Overview of net spin moment per atom and density of states near the Fermi level in crystals that contain iron

Calculated with PBE in the unnamed plane-wave code, the net spin moment per atom and density of states near the Fermi level of 19 crystals that contain iron are collected in the table below. The column for mean atomic mass is derived from the formula alone.

```
crystal,structure,mean atomic mass (u),net moment per atom (μB),DOS within 0.2 eV of the Fermi level (states/eV per atom)
Fe2CoNiB4,Pm,34.1,0.169,0.488
FeMoSbP,Pm,76.1,0.257,0.764
TiFeB2,Pmn2_1,31.3,0.328,0.559
FeNiCl4,Cmmm,42.7,0.386,0.776
TiFe2SnH2,Amm2,46.7,0.395,0.590
YFeO3,cubic perovskite,38.5,0.520,0.505
MnFeGe2,P2_1,64.0,0.784,0.703
FeMo,P4/mmm,75.9,0.939,0.823
FePt3,Cu3Au type,160.3,1.092,1.076
FePb,P2_13,131.5,1.239,1.067
FeCoNi2,F-43m,58.0,1.405,1.132
Mn2Fe4HgGe,R-3m,75.8,1.408,1.323
Fe2Co3Ni3,Pmmm,58.1,1.518,0.824
FeNi,Cccm,57.3,1.620,0.963
Fe2NiPt,C2/m,91.4,1.629,0.851
Fe4Pd3,R-3m,77.5,1.758,0.992
Fe3CoNiPd,Amm2,65.3,1.775,0.869
Fe3Co2Ni,P4/mmm,57.3,2.103,1.057
Fe5Co,Cmmm,56.4,2.237,0.903
```

The largest net spin moment per atom in the table belongs to Fe5Co (2.237 μB), the smallest to Fe2CoNiB4 (0.169 μB). The table shows a tendency for a higher density of states near the Fermi level to go along with a larger net spin moment per atom.

Mn2Fe4HgGe and Fe5Co go against this tendency. The density of states near the Fermi level of Mn2Fe4HgGe is higher (1.323 states/eV per atom against 0.903 states/eV per atom), but its net spin moment per atom is smaller (1.408 μB against 2.237 μB). Another such case involves FePt3 and Fe2NiPt. Although the density of states near the Fermi level of FePt3 (1.076 states/eV per atom) is higher than that of Fe2NiPt (0.851 states/eV per atom), the net spin moment per atom of FePt3 is smaller, at 1.092 μB compared with 1.629 μB. The density of states near the Fermi level of FePt3 is 1.076 states/eV per atom, close to the 1.057 states/eV per atom of Fe3Co2Ni, yet the net spin moment per atom is 1.092 μB against 2.103 μB. The 6 crystals that contain cobalt have a mean net spin moment per atom of 1.534 μB, the others one of 0.950 μB.